### Computed ionisation energy and minimum direct gap of films with (11-20) faces

The following table collects the calculated ionisation energy and minimum direct gap of 16 films with (11-20) faces. The calculations were carried out in VASP at the r2SCAN level. The crystal structures had previously been relaxed with PBEsol.

| crystal | crystal structure | film | ionisation energy (eV) | minimum direct gap (eV) |
|---|---|---|---|---|
| ScGaInN3(11-20) | P3m1 | 6.3 Å | 4.62 | 0.2 |
| GeSe(11-20) | R3m | 21.5 Å | 4.69 | 0.5 |
| Ga4InSbAs4(11-20) | R3m | 6.2 Å | 5.09 | 0.6 |
| Hg5Se4S(11-20) | R3m | 8.6 Å | 5.53 | 0.8 |
| Ga4InP5(11-20) | R3m | 5.9 Å | 5.56 | 0.9 |
| Hg2SeS(11-20) | P3m1 | 8.5 Å | 5.75 | 1.2 |
| Al2PN(11-20) | R3m | 5.2 Å | 5.40 | 1.2 |
| AlGa3As2P2(11-20) | R3m | 7.9 Å | 5.51 | 1.8 |
| CaSb2O6(11-20) | P-31m | 5.3 Å | 7.63 | 2.3 |
| Al3AsP2(11-20) | P3m1 | 3.9 Å | 6.16 | 2.6 |
| AlBN2(11-20) | P3m1 | 5.7 Å | 5.26 | 2.8 |
| AlH3(11-20) | R-3c | 6.6 Å | 6.62 | 3.4 |
| AlN(11-20) | wurtzite | 9.3 Å | 6.08 | 3.6 |
| LiAgCl2(11-20) | R3m | 4.0 Å | 6.56 | 3.8 |
| Al2O3(11-20) | R-3c | 9.6 Å | 7.26 | 4.0 |
| BeO(11-20) | wurtzite | 8.1 Å | 7.70 | 6.8 |

Of all crystals listed, BeO(11-20) has the largest minimum direct gap (6.8 eV) and ScGaInN3(11-20) the smallest (0.2 eV). Crystals with a larger minimum direct gap tend to have a higher ionisation energy as well. Of AlBN2(11-20) and Hg2SeS(11-20), it is AlBN2(11-20) that has the larger minimum direct gap (2.8 eV, against 1.2 eV for Hg2SeS(11-20)). Its ionisation energy, however, is lower: 5.26 eV against 5.75 eV. The 3 crystals that contain oxygen have a mean minimum direct gap of 4.4 eV. For the remaining crystals the mean is 1.8 eV.